We ran PBEsol calculations in GPAW for 14 point defects in crystals that contain bismuth, and the table gives their defect formation energy, outward shift of the neighbours and maximum shift of a host atom.

```
crystal      crystal structure                                                       defect  defect formation energy (eV)  mean outward shift of neighbours (Å)  max. shift of a host atom (Å)
Y2NiPdBi2                  R3m                          Ni-on-Pd antisite, cell of 24 atoms                         0.747                                 -0.05                          0.060
BiAs                       R3m                          Bi-on-As antisite, cell of 32 atoms                         0.467                                  0.17                          0.172
InBiSe3                      –                          In vacancy, sheet, cell of 19 atoms                         2.799                                  0.24                          0.872
GeBiSbTe4                    –                          Ge vacancy, sheet, cell of 27 atoms                         1.557                                 -0.25                          0.265
Al3GaBiAs3                 R3m                                 Ga vacancy, cell of 31 atoms                         2.688                                 -0.23                          0.351
BiSbTeSe2                    –  Te vacancy (next to 4 Bi and 2 Sb), sheet, cell of 19 atoms                         1.730                                 -0.14                          0.283
ScGeBiTe4                    –                   Bi-on-Sc antisite, sheet, cell of 28 atoms                         2.288                                  0.16                          0.275
ScBiSb2Te6                   –            Te vacancy (site 3 of 6), sheet, cell of 19 atoms                         2.126                                 -0.06                          0.693
Bi3SbTe4Se2                  –     Te-on-Bi antisite (site 2 of 3), sheet, cell of 20 atoms                         1.387                                 -0.08                          0.123
BiSb3Te2Se4                  –            Se vacancy (site 1 of 4), sheet, cell of 19 atoms                         1.370                                 -0.03                          0.108
Na6TlBi                   R-3m                                 Bi vacancy, cell of 31 atoms                         1.773                                  0.04                          0.261
SnBiSbTe4                    –  Te vacancy (next to 3 Sb and 3 Sn), sheet, cell of 27 atoms                         1.975                                 -0.14                          0.303
Li3Bi                 P6_3/mmc                  Li vacancy (11-fold site), cell of 23 atoms                         1.449                                 -0.09                          0.366
BiSbSe3                      –    Sb-on-Se antisite (next to 3 Sb), sheet, cell of 35 atoms                         1.250                                 -0.06                          0.085
```

No crystal here exceeds the maximum shift of a host atom of the In vacancy in InBiSe3, which is 0.872 Å, and none falls below that of the Ni-on-Pd antisite in Y2NiPdBi2, which is 0.060 Å. The maximum shift of a host atom and the defect formation energy tend to rise together: a larger maximum shift of a host atom usually comes with a higher defect formation energy. An exception appears with the Li vacancy in Li3Bi (maximum shift of a host atom 0.366 Å, defect formation energy 1.449 eV) and the Bi-on-Sc antisite in ScGeBiTe4 (maximum shift of a host atom 0.275 Å, defect formation energy 2.288 eV): the crystal with the larger maximum shift of a host atom, the Li vacancy in Li3Bi, has the lower defect formation energy.